For 12 crystals that contain aluminium, bulk modulus, transverse speed of sound, estimated Vickers hardness and mean nearest-neighbour distance were computed using PET-OMAD-S+D3(BJ) in UPET 0.3.1, and the results are collected below.

| crystal | structure | bulk modulus (GPa) | transverse speed of sound (km/s) | estimated Vickers hardness (GPa) | mean nearest-neighbour distance (Å) |
|---|---|---|---|---|---|
| AlN | zinc blende | 201 | 5.91 | 17.4 | 1.885 |
| Al4GaInN6 | Cm | 188 | 4.49 | 14.2 | 1.904 |
| AlIn3N4 | Pmm2 | 153 | 3.07 | 9.1 | 2.013 |
| Al3In5P4N4 | P3m1 | 101 | 2.68 | 5.3 | 2.185 |
| AlP | wurtzite | 86 | 4.09 | 6.1 | 2.347 |
| Al5AsP4 | R3m | 84 | 3.88 | 6.2 | 2.355 |
| Al3GaAs2P2 | Pm | 79 | 3.30 | 5.9 | 2.364 |
| AlIn2P3 | P3m1 | 74 | 2.80 | 5.0 | 2.429 |
| AlIn3P4 | Pmm2 | 74 | 2.70 | 4.9 | 2.434 |
| Al5SbAs2P2 | I-4m2 | 74 | 3.17 | 5.3 | 2.419 |
| AlGaIn2As2P2 | Fmm2 | 71 | 2.57 | 4.8 | 2.425 |
| Al2InSb2As | I-4m2 | 57 | 2.18 | 3.5 | 2.580 |

The bulk modulus mostly runs against the mean nearest-neighbour distance here, with some exceptions. Compare AlIn3P4 with AlGaIn2As2P2. The mean nearest-neighbour distance of AlIn3P4 is 2.434 Å, that of AlGaIn2As2P2 2.425 Å, and yet the bulk modulus of AlIn3P4 (74 GPa) is higher than that of AlGaIn2As2P2 (71 GPa). At 2.580 Å, the mean nearest-neighbour distance of Al2InSb2As is the largest in the set, while AlN sits at the bottom with 1.885 Å.